# Band gap, surface energy and ionisation energy for films that contain iodine

For 11 films that contain iodine, the band gap, surface energy and ionisation energy were calculated with PBE in Quantum ESPRESSO 7.5. The values are given below.

| crystal | crystal structure | film | band gap (eV) | surface energy (J/m²) | ionisation energy (eV) |
|---|---|---|---|---|---|
| LiI(110) | rock salt | 8.5 Å | 3.793 | 0.138 | 6.00 |
| K2IBr(110) | P4/mmm | 14.8 Å | 3.285 | 0.121 | 5.25 |
| CsTlICl(110) | P4mm | 10.6 Å | 2.920 | 0.070 | 5.03 |
| LiPbIO(010) | C2/m | 10.1 Å | 2.631 | 0.168 | 5.70 |
| Tl3ICl2(11-20) | P-6m2 | 6.9 Å | 2.458 | 0.109 | 5.41 |
| CuAuI2(11-20) | P3m1 | 8.9 Å | 1.872 | -0.103 | 5.25 |
| Cu3I2Br(100) | Imm2 | 4.2 Å | 1.770 | 0.056 | 4.67 |
| Ca4AsPI2(010) | C2/m | 4.4 Å | 1.558 | 0.542 | 4.02 |
| Cs2PdI2F4(100) | C2/m | 8.8 Å | 1.213 | 0.111 | 6.16 |
| Cu2HgI4(101) | I-42m | 16.7 Å | 0.787 | 0.060 | 5.26 |
| ScSnSe2I(100) | I-4m2 | 6.8 Å | 0.701 | 0.259 | 5.32 |

The largest band gap in the table is found for LiI(110) (3.793 eV), the smallest for ScSnSe2I(100) (0.701 eV). In this set, the band gap and the ionisation energy appear unrelated.